This table reports calculated net spin moments per atom for 17 crystals of four elements. The calculations were made with r2SCAN in VASP 6.6.1. Before these calculations, I relaxed the crystal structures with PBE. Unlike the other columns, the mean atomic mass was not calculated but derived from the formula of each crystal.

| crystal | mean atomic mass (u) | net moment per atom (μB) |
|---|---|---|
| Co3Pd3Si2Ge (P-6) | 69.4 | 0.4 |
| InFe2Co4Si (R-3m) | 61.3 | 1.4 |
| Sr2TiRuO6 (P4/mbm) | 42.0 | 0.2 |
| Fe3Pt3Sb2As (P-6) | 119.0 | 1.0 |
| Ti2FeNiSn2 (P-4m2) | 74.6 | 0.3 |
| LaGdPt2Bi2 (P-4m2) | 184.0 | 1.2 |
| La2TiBiO6 (P4/mmm) | 63.1 | 0.1 |
| HfTiTa2O8 (Cmmm) | 59.7 | 0.1 |
| HfTi2PbO6 (R32) | 57.7 | 0.2 |
| Mn2Rh2Pb3Sb (Pm) | 132.4 | 0.0 |
| Ba2NbRuO6 (Fm-3m) | 56.5 | 0.1 |
| GaFeBi2O6 (R3) | 64.0 | 0.5 |
| ZnCdFeNi (Pmm2) | 73.1 | 0.8 |
| Al4CoNiCu2 (P4/mmm) | 44.1 | 0.1 |
| K2LiFeF6 (P-3m1) | 25.5 | 0.5 |
| Mn3CoNi2P3 (Amm2) | 48.2 | 1.1 |
| Ba2CdOsO6 (Fm-3m) | 67.3 | 0.2 |

No clear trend links the net spin moments per atom in the table to the mean atomic masses.